**Crystals that contain oxygen compared by minimum direct gaps**

For 7 crystals that contain oxygen, the minimum direct gaps given here were calculated with PBEsol, using SIESTA. The calculations start from structures that had already been relaxed at the LDA level. The mean atomic mass in the table is not a result of the calculations but follows directly from the chemical formula.

```
crystal                 mean atomic mass (u)  minimum direct gap (eV)
Si2GeO6 (C222)                         24.98                     4.76
LiNbO3 (R-3)                           29.57                     3.91
SrCaHf2O6 (P4/mmm)                     58.07                     3.74
Lu2YGaO6 (P-6m2)                       60.46                     3.24
SrCaHf4Sn2O12 (I4/mmm)                 63.55                     3.17
BaLa2HfO6 (P2_1/c)                     68.96                     3.82
Lu2GaBiO6 (P-6m2)                      72.46                     2.89
```

With 4.76 eV, Si2GeO6 shows the largest minimum direct gap of the set, while Lu2GaBiO6, with 2.89 eV, shows the smallest. Taken as a whole, the data suggest that a higher mean atomic mass is usually accompanied by a smaller minimum direct gap. An exception is BaLa2HfO6 compared with Lu2YGaO6: its mean atomic mass is higher, 68.96 u against 60.46 u, yet its minimum direct gap, 3.82 eV, is larger than the 3.24 eV of Lu2YGaO6.